### The formation energy and maximum zone-centre phonon frequency without LO shift of crystals of space group P4mm

Below are 7 crystals of space group P4mm with their formation energy and maximum zone-centre phonon frequency without LO shift. Every value comes from an r2SCAN calculation in VASP 6.6.1.

| crystal | formation energy (eV/atom) | max. phonon at Γ, no LO shift (cm⁻¹) |
|---|---|---|
| Ba2TiPbO6 | −2.67 | 719.3 |
| Cs2Mg2SbP | −0.73 | 294.4 |
| K2Mg2SbP | −0.74 | 307.3 |
| SrTi2SnO6 | −2.94 | 830.9 |
| Rb2Mg2SbP | −0.73 | 299.6 |
| MoTeO6 | −1.49 | 988.5 |
| PbTiO3 | −2.58 | 710.5 |

Of all entries, MoTeO6 shows the highest maximum zone-centre phonon frequency without LO shift and Cs2Mg2SbP the lowest maximum zone-centre phonon frequency without LO shift. Crystals with a higher formation energy mostly have a lower maximum zone-centre phonon frequency without LO shift.

The tendency does not hold for MoTeO6 and Ba2TiPbO6. The formation energy of MoTeO6 is higher (−1.49 eV/atom against −2.67 eV/atom), but its maximum zone-centre phonon frequency without LO shift is higher (988.5 cm⁻¹ against 719.3 cm⁻¹). The maximum zone-centre phonon frequency without LO shift drops step by step along K2Mg2SbP 307.3 cm⁻¹, Rb2Mg2SbP 299.6 cm⁻¹, Cs2Mg2SbP 294.4 cm⁻¹, where a single element moves down its group.